Table of Young's modulus and volume per atom for crystals of four elements

The table lists Young's modulus and volume per atom for 15 crystals of four elements. All values were calculated with PET-MAD-S 1.6 in UPET 0.3.1.

| crystal | structure | Young's modulus (GPa) | volume per atom (Å³) |
|---|---|---|---|
| CaMgCuS3 | P-62m | 18 | 20.701 |
| NaAgIBr | R3m | 25 | 28.102 |
| Hg4Te2SeS | Cm | 34 | 31.644 |
| Zn3Cd2Te4Se | Imm2 | 52 | 29.823 |
| CuAuPdSn2 | P3m1 | 53 | 18.923 |
| InCu2Au2Sn | I4mm | 63 | 17.950 |
| Li2Ga4PtRh | R-3m | 72 | 13.927 |
| AlGaInAs3 | Imm2 | 88 | 24.630 |
| Si4Ge4PbC | Cm | 120 | 20.156 |
| CaTiMoO6 | P312 | 130 | 12.554 |
| CdMoSiO6 | P312 | 149 | 11.172 |
| Hf2TaSi3C6 | P3m1 | 229 | 12.787 |
| HfTiSiN | R3m | 233 | 13.789 |
| TaAl2WN4 | P3m1 | 309 | 11.407 |
| Hf2Mo2CN3 | P-6m2 | 427 | 11.123 |

A larger volume per atom mostly goes with a lower Young's modulus. This is a tendency, not a strict rule. The tendency fails for Zn3Cd2Te4Se and CaMgCuS3. The volume per atom is 29.823 Å³ for Zn3Cd2Te4Se and 20.701 Å³ for CaMgCuS3. The Young's modulus is 52 GPa for Zn3Cd2Te4Se and 18 GPa for CaMgCuS3, so that of Zn3Cd2Te4Se is higher. Split the table by whether the crystals contain molybdenum. The 3 that do have a mean volume per atom of 11.616 Å³. The others have a mean of 20.320 Å³.